Listed here are band gaps for 11 crystals with the rock-salt structure. The values were obtained from calculations with LDA in FLEUR MaX-R8.1. All structures had previously been relaxed using PBE. The mean atomic mass is derived from the chemical formula rather than from the calculations.

| crystal | band gap (eV) | mean atomic mass (u) |
|---|---|---|
| RbF | 5.135 | 52 |
| MgO | 4.413 | 20 |
| CaO | 3.486 | 28 |
| SrO | 3.173 | 52 |
| BaO | 2.031 | 77 |
| MnSe | 0.240 | 67 |
| SnAs | 0.000 | 97 |
| MoC | 0.000 | 54 |
| CdSe | 0.000 | 96 |
| LaTe | 0.000 | 133 |
| InN | 0.000 | 64 |

The band gap decreases steadily down the group in the series MgO 4.413 eV, CaO 3.486 eV, SrO 3.173 eV, BaO 2.031 eV, in which only one element is varied. Crystals with a higher mean atomic mass mostly have a smaller band gap. Not all crystals follow this pattern. For BaO, the mean atomic mass is 77 u and thus higher than the 54 u of MoC, while the band gap of BaO (2.031 eV) is larger than that of MoC (0.000 eV). Averaged over the 4 crystals that contain oxygen, the band gap is 3.276 eV. The remaining crystals average 0.768 eV.